For this table we took 11 crystals of space group P6_3mc and ran PBEsol calculations in FLEUR to get their minimum direct gaps. We did not relax the structures in these runs. That had been done beforehand with PBE. The mean atomic mass in the table was not a calculated result. It followed directly from the formula.

```
crystal  minimum direct gap (eV)  mean atomic mass (u)
NbTlC2                       0.4                 80.33
SiPbC2                       0.7                 64.83
HfC                          0.8                 95.25
NbGaC2                       0.9                 46.66
HfSiC2                       1.0                 57.65
MgZnSe2                      1.4                 61.91
ZnS                          1.9                 48.72
SiSnC2                       2.2                 42.70
MgTe                         2.2                 75.95
MgBeSe2                      2.5                 47.81
MgS                          3.2                 28.18
```

When we lined up minimum direct gap against mean atomic mass, the crystals with a larger minimum direct gap mostly had a lower mean atomic mass, though not in every case. MgTe and NbGaC2 were among the cases that broke the trend. With 2.2 eV, MgTe had a minimum direct gap that was larger than the 0.9 eV of NbGaC2, and still its mean atomic mass of 75.95 u was higher than the 46.66 u of NbGaC2. MgS stood out with the largest minimum direct gap of the set, 3.2 eV, and NbTlC2 with the smallest minimum direct gap, 0.4 eV. We grouped together the 6 crystals that contain carbon. Their minimum direct gap averaged 1.0 eV, while the other crystals averaged 2.2 eV.